A comparison of mean nearest-neighbour distance and Grüneisen parameter across crystals of space group Pn-3m

Listed below are 6 crystals of space group Pn-3m, each with its mean nearest-neighbour distance and Grüneisen parameter, all calculated with PBEsol as implemented in VASP 6.6.1.

| crystal | mean nearest-neighbour distance (Å) | Grüneisen parameter at 300 K |
|---|---|---|
| Na3LiTe2 | 3.07 | 1.48 |
| Ca3MgGe2 | 3.02 | 1.38 |
| NaLi3Te2 | 2.90 | 1.28 |
| Al3GaAu2 | 2.60 | 1.75 |
| KNa3O2 | 2.51 | 1.77 |
| Ni2SiGe3 | 2.43 | 1.86 |

Na3LiTe2 stands at the upper end of the range, with a mean nearest-neighbour distance of 3.07 Å, and Ni2SiGe3 at the lower end, with 2.43 Å. As a rule, though with some exceptions, the crystals with a larger mean nearest-neighbour distance are those with a smaller Grüneisen parameter. One departure concerns Na3LiTe2 and NaLi3Te2. With a mean nearest-neighbour distance of 3.07 Å, Na3LiTe2 exceeds NaLi3Te2 (2.90 Å), while its Grüneisen parameter, at 1.48, is larger than that of NaLi3Te2, at 1.28.